### Table of mean nearest-neighbour distance, maximum zone-centre phonon frequency without LO shift and estimated Vickers hardness: crystals that contain boron

The table collects calculated mean nearest-neighbour distance, maximum zone-centre phonon frequency without LO shift and estimated Vickers hardness for 13 crystals that contain boron. The method was PET-OMAD-S, and the program UPET.

| crystal | structure | mean nearest-neighbour distance (Å) | max. phonon at Γ, no LO shift (cm⁻¹) | estimated Vickers hardness (GPa) |
|---|---|---|---|---|
| In2B3As5 | Imm2 | 2.205 | 587.46 | 7.63 |
| Al2BAs2P | Imm2 | 2.185 | 610.75 | 7.63 |
| AlB2As3 | I-4m2 | 2.161 | 657.06 | 9.37 |
| InBP2 | R3m | 2.118 | 700.30 | 6.71 |
| Al5B2P7 | R3m | 2.192 | 702.90 | 7.38 |
| Ga3B2P5 | R3m | 2.117 | 713.08 | 9.05 |
| InB2SbP2 | P3m1 | 2.146 | 713.33 | 7.32 |
| GaB2SbP2 | P3m1 | 2.103 | 717.59 | 10.04 |
| B4Sb2AsP | Cm | 2.063 | 732.08 | 13.70 |
| B5SbAs2P2 | R3m | 2.016 | 775.39 | 15.32 |
| B2AsN | P-4m2 | 1.776 | 820.47 | 19.21 |
| B3AsPN | P3m1 | 1.797 | 954.20 | 16.89 |
| GaBN2 | R3m | 1.649 | 1057.44 | 20.50 |

No crystal in the table exceeds GaBN2 in estimated Vickers hardness, which reaches 20.50 GPa there, and none falls below InBP2, at 6.71 GPa. By and large, the estimated Vickers hardness falls as the mean nearest-neighbour distance rises in this table, so that a larger mean nearest-neighbour distance usually means a lower estimated Vickers hardness.

Compare In2B3As5 with InBP2. The mean nearest-neighbour distance of In2B3As5 is 2.205 Å, that of InBP2 2.118 Å, and yet the estimated Vickers hardness of In2B3As5 (7.63 GPa) is higher than that of InBP2 (6.71 GPa). If we separate the 3 crystals that contain nitrogen from the rest, we find a mean estimated Vickers hardness of 18.87 GPa for them and of 9.41 GPa for the others.